### Minimum direct gaps of crystals of three elements

For 14 crystals of three elements, the table gives the minimum direct gaps. These are calculated values, obtained with r2SCAN in VASP. The crystal structures used here had been relaxed beforehand with PBEsol. The mean atomic mass is not a result of the calculations. It follows directly from the formula of each crystal.

```json
[
  {"crystal": "Cs5Sr2Sb3", "structure": "I4/mmm", "minimum direct gap (eV)": 0.707, "mean atomic mass (u)": 121},
  {"crystal": "Ba2PI", "structure": "R-3m", "minimum direct gap (eV)": 1.447, "mean atomic mass (u)": 108},
  {"crystal": "Ge5Te4S", "structure": "Cm", "minimum direct gap (eV)": 0.472, "mean atomic mass (u)": 91},
  {"crystal": "MgCd2Se3", "structure": "P3m1", "minimum direct gap (eV)": 1.587, "mean atomic mass (u)": 81},
  {"crystal": "CdSnP2", "structure": "I-42d", "minimum direct gap (eV)": 0.840, "mean atomic mass (u)": 73},
  {"crystal": "Al2BAs3", "structure": "I-4m2", "minimum direct gap (eV)": 1.131, "mean atomic mass (u)": 48},
  {"crystal": "LuBO3", "structure": "R-3c", "minimum direct gap (eV)": 6.113, "mean atomic mass (u)": 47},
  {"crystal": "Mg2SeS", "structure": "R3m", "minimum direct gap (eV)": 3.402, "mean atomic mass (u)": 40},
  {"crystal": "ZrTiO4", "structure": "I4_1/a", "minimum direct gap (eV)": 3.742, "mean atomic mass (u)": 34},
  {"crystal": "ScGaO3", "structure": "R32", "minimum direct gap (eV)": 4.625, "mean atomic mass (u)": 33},
  {"crystal": "Si3Ge3N8", "structure": "C2", "minimum direct gap (eV)": 3.595, "mean atomic mass (u)": 30},
  {"crystal": "CaTiO3", "structure": "cubic perovskite", "minimum direct gap (eV)": 2.792, "mean atomic mass (u)": 27},
  {"crystal": "LiAsO3", "structure": "R-3", "minimum direct gap (eV)": 4.504, "mean atomic mass (u)": 26},
  {"crystal": "KHS", "structure": "P2_1/m", "minimum direct gap (eV)": 3.981, "mean atomic mass (u)": 24}
]
```

Of all the crystals in the table, LuBO3 has the largest minimum direct gap, 6.113 eV, and Ge5Te4S the smallest, 0.472 eV. On the whole, the mean atomic mass is lower where the minimum direct gap is larger, although this is a tendency and not a strict rule.

One exception: LuBO3 has a larger minimum direct gap than CaTiO3 (6.113 eV against 2.792 eV), while its mean atomic mass is higher (47 u against 27 u). Averaged over the 5 crystals that contain oxygen, the minimum direct gap is 4.355 eV, compared with 1.907 eV for the remaining crystals.